## Table of maximum gap near the Fermi level, maximum shift of a host atom and defect formation energy for point defects in crystals that contain germanium

The table holds calculated maximum gap near the Fermi level, maximum shift of a host atom and defect formation energy for 14 point defects in crystals that contain germanium. The method was PBEsol, and the program was GPAW.

| crystal | crystal structure | defect | max. gap near the Fermi level (eV) | max. shift of a host atom (Å) | defect formation energy (eV) |
|---|---|---|---|---|---|
| HfGeO4 | I4_1/a | Ge vacancy, cell of 23 atoms | 3.40 | 0.183 | 11.3 |
| Si3Ge3N8 | R3 | H interstitial, cell of 29 atoms | 2.88 | 0.193 | 2.2 |
| Si5GeN8 | R-3m | Ge-on-Si antisite (4-fold site), cell of 28 atoms | 2.46 | 0.080 | 2.0 |
| GeO2 | P3_221 | Ge vacancy, cell of 26 atoms | 1.48 | 0.647 | 11.9 |
| ZrHf2GeO8 | I-42m | Hf interstitial, cell of 25 atoms | 1.14 | 0.570 | 3.2 |
| SiGe5N8 | R-3m | N vacancy (next to 4 Ge), cell of 27 atoms | 0.68 | 0.161 | 2.7 |
| Si7Ge3 | Imm2 | Si-on-Ge antisite (site 1 of 2), cell of 30 atoms | 0.51 | 0.040 | 0.0 |
| Si3Ge5 | Cm | Ge-on-Si antisite (site 2 of 3), cell of 32 atoms | 0.47 | 0.041 | 0.0 |
| Si7Ge | P3m1 | Si vacancy (site 3 of 7), cell of 31 atoms | 0.43 | 0.673 | 2.5 |
| Si3Ge4Sn | Pmm2 | Si-on-Sn antisite, cell of 32 atoms | 0.35 | 0.169 | -0.1 |
| SiGe3 | R3m | Si-on-Ge antisite (next to 3 Ge and 1 Si), cell of 28 atoms | 0.30 | 0.041 | -0.1 |
| GeSnO4 | Pmn2_1 | O vacancy (next to 3 Ge), cell of 23 atoms | 0.30 | 0.152 | 4.5 |
| SiGe | Pm | Si-on-Ge antisite (site 3 of 4), cell of 32 atoms | 0.27 | 0.041 | -0.1 |
| Si4Ge5Sn | Imm2 | Sn-on-Ge antisite (site 2 of 5), cell of 30 atoms | 0.24 | 0.125 | 0.3 |

On average, the defect formation energy is 7.7 eV for the crystals that contain oxygen, of which there are 4. It is 0.9 eV for the rest. As a rule, the defect formation energy is higher in the crystals whose maximum shift of a host atom is larger. The rule is not strict. Not every pair follows the trend. Take the H interstitial in Si3Ge3N8 and the O vacancy in GeSnO4, with a maximum shift of a host atom of 0.193 Å and 0.152 Å. The defect formation energy values are 2.2 eV and 4.5 eV. So the defect formation energy of the H interstitial in Si3Ge3N8 is lower, against the trend.

We treat neutral defects only. Atoms are exchanged with the pure elements, and the energies are given on that basis.